This entry collects work function, mean nearest-neighbour distance and density of states near the Fermi level for 6 films with (101) faces. None of the values is measured: I calculated all of them in SIESTA with RPBE.

```
crystal       crystal structure                    film  work function (eV)  mean nearest-neighbour distance (Å)  DOS within 0.2 eV of the Fermi level (states/eV per atom)
AgAu(101)                P4/mmm                   9.6 Å                 4.5                                2.954                                                        0.3
WMo2N3(101)                   –   8 Å, W at the surface                 4.5                                1.975                                                        0.6
MoN(101)                      –  8 Å, Mo at the surface                 3.8                                1.973                                                        0.7
TiMo2N3(101)                  –  8 Å, Ti at the surface                 3.2                                1.970                                                        0.6
VMo2N3(101)                   –   8 Å, V at the surface                 3.8                                1.938                                                        0.4
CuO(101)               P4_2/mmc                  10.3 Å                 5.3                                1.928                                                        0.6
```

No crystal here exceeds the work function of CuO(101), which is 5.3 eV, and none falls below that of TiMo2N3(101), which is 3.2 eV. I find no clear connection between work function and density of states near the Fermi level among these crystals.